Sheets that contain selenium, ionisation energy and band gap

Listed below are the ionisation energy and band gap of 8 sheets that contain selenium, as calculated with PBE+D3(BJ) in CP2K.

| crystal | form | ionisation energy (eV) | band gap (eV) |
|---|---|---|---|
| GeSn2Se6 | single layer | 5.8 | 0.4 |
| Bi2Sb4Te6Se3 | 2 layers | 4.1 | 0.5 |
| Sn2Se3S | 2 layers | 6.0 | 0.7 |
| Sn3Se4S2 | 2 layers | 6.0 | 0.8 |
| GaInTeSe | 2 layers | 5.1 | 0.9 |
| Bi2Te2Se | single layer | 5.2 | 0.9 |
| GaSe | 4 layers | 5.1 | 1.1 |
| Ga3TeSe2 | 2 layers | 5.2 | 1.2 |

There is no clear connection between the ionisation energy and the band gap of these crystals. Among the entries, 3 crystals contain gallium. Their band gap averages 1.1 eV, and that of the other crystals 0.7 eV.